9 crystals of space group C2/m, maximum zone-centre phonon frequency without LO shift and transverse speed of sound. All values calculated with MEAM in LAMMPS 22 Jul 2025.

```
crystal     max. phonon at Γ, no LO shift (cm⁻¹)  transverse speed of sound (km/s)
Cu2Pd5                                       210                             1.959
Ni4Pt3                                       245                             2.134
Ni3Pd2                                       243                             2.518
Ni3Pd                                        283                             2.763
FeCo2Ni2                                     316                             3.049
MnFeCo2Ni4                                   310                             3.070
Co3Ni2                                       307                             3.128
CoNi6                                        291                             3.233
Co3Pd                                        324                             3.689
```

Transverse speed of sound and maximum zone-centre phonon frequency without LO shift tend to rise together: where transverse speed of sound is higher, maximum zone-centre phonon frequency without LO shift is mostly higher. One exception: CoNi6, with transverse speed of sound 3.233 km/s, has a maximum zone-centre phonon frequency without LO shift of 291 cm⁻¹, while FeCo2Ni2, with transverse speed of sound 3.049 km/s, has 316 cm⁻¹. So CoNi6 has the higher transverse speed of sound but its maximum zone-centre phonon frequency without LO shift is lower.